Using SIESTA with AM05, the formation energy and minimum direct gap of 16 crystals that contain niobium were calculated, and they are listed in the following table.

| crystal | structure | formation energy (eV/atom) | minimum direct gap (eV) |
|---|---|---|---|
| Nb2S5 | Pmmn | -0.7349 | 0.6 |
| Li2NbBiO6 | R3 | -1.8178 | 1.3 |
| NbInO4 | I-4m2 | -2.2579 | 2.3 |
| LaNbPb2O6 | C2/m | -2.2730 | 1.9 |
| Ca2NbBiO6 | Amm2 | -2.4177 | 3.2 |
| HfNb2GeO8 | Cm | -2.5584 | 1.5 |
| Nb2O5 | I4/mmm | -2.6137 | 0.9 |
| Nb2O5 | Pmmn | -2.7485 | 2.8 |
| LaMg2NbO6 | C2/m | -2.7732 | 3.1 |
| NbAlO4 | I-4m2 | -2.8324 | 1.8 |
| Ba2NbAlO6 | Fm-3m | -3.1525 | 3.0 |
| LaScNb2O8 | I-4 | -3.1887 | 3.4 |
| LaLuNb2O8 | I-4 | -3.2470 | 3.8 |
| LuNbO4 | P2/c | -3.2641 | 3.4 |
| LaNbO4 | P2/c | -3.2757 | 3.5 |
| LaYNb2O8 | I-4 | -3.2810 | 3.9 |

Crystals with a higher formation energy mostly have a smaller minimum direct gap. Ca2NbBiO6 and NbAlO4 break the pattern. The formation energy is -2.4177 eV/atom for Ca2NbBiO6 and -2.8324 eV/atom for NbAlO4, yet the minimum direct gap of Ca2NbBiO6, 3.2 eV, is larger than the 1.8 eV of NbAlO4. Another exception is found for NbInO4. With -2.2579 eV/atom, its formation energy is higher than the -2.6137 eV/atom of Nb2O5 (I4/mmm), but its minimum direct gap (2.3 eV) is larger than that of Nb2O5 (I4/mmm) (0.9 eV). The minimum direct gap ranges from 0.6 eV for Nb2S5 to 3.9 eV for LaYNb2O8. Taking the 6 crystals that contain lanthanum separately, their mean minimum direct gap is 3.3 eV, compared with 2.1 eV for the remaining crystals.